We calculated the minimum direct gaps of 12 crystals that contain arsenic with revPBE, using GPAW 26.7.0, and the results are collected in the table. The crystal structures were relaxed beforehand with PBE. The mean atomic mass comes straight from the formula and is not an outcome of the calculations.

```
crystal     structure  mean atomic mass (u)  minimum direct gap (eV)
LiBeAs         P4/nmm                 30.29                    1.504
B4SbAs2P        P-42m                 43.23                    0.999
Al4As3P          Pmm2                 45.46                    1.524
Al4SbAs2P       P-42m                 51.31                    0.682
Al3GaB2As6         Cm                 51.82                    0.430
B4Sb3As         P-4m2                 60.43                    0.700
Ga3InAsP3        P3m1                 61.48                    0.677
BaSrMg4As4      P-3m1                 62.19                    1.481
Ga3As2P          Imm2                 65.00                    0.713
GaInAsP           R3m                 72.61                    0.264
AlInAs2           R3m                 72.91                    0.446
Ba2ZnBiAs        Ima2                124.79                    0.386
```

As a rule, though not a strict one, the crystals with a higher mean atomic mass are those with a smaller minimum direct gap. BaSrMg4As4 does not fit this tendency: its mean atomic mass is higher than that of Al4SbAs2P (62.19 u against 51.31 u), yet its minimum direct gap is larger (1.481 eV against 0.682 eV). The largest minimum direct gap in the table belongs to Al4As3P, at 1.524 eV, and the smallest to GaInAsP, at 0.264 eV.